### Calculated volumes per atom of crystals with the rock-salt structure

We start with 11 crystals with the rock-salt structure. Their volumes per atom were calculated with vdW-DF-cx in VASP, and the table shows the results. The mean atomic mass was not obtained from the calculations but simply worked out from each formula.

| crystal | mean atomic mass (u) | volume per atom (Å³) |
|---|---|---|
| PtRh | 149.0 | 16.65 |
| PbS | 119.6 | 25.90 |
| InPd | 110.6 | 19.76 |
| YSb | 105.3 | 28.88 |
| HfC | 95.3 | 12.32 |
| BaS | 84.7 | 32.41 |
| ZrS | 61.6 | 17.44 |
| NiO | 37.3 | 8.79 |
| KCl | 37.3 | 31.15 |
| FeO | 35.9 | 9.66 |
| AlCl | 31.2 | 26.99 |

There is no obvious tendency connecting mean atomic mass and volume per atom in this table, so one cannot be used to guess the other. BaS stands out with the largest volume per atom in the table (32.41 Å³), while the smallest volume per atom belongs to NiO (8.79 Å³).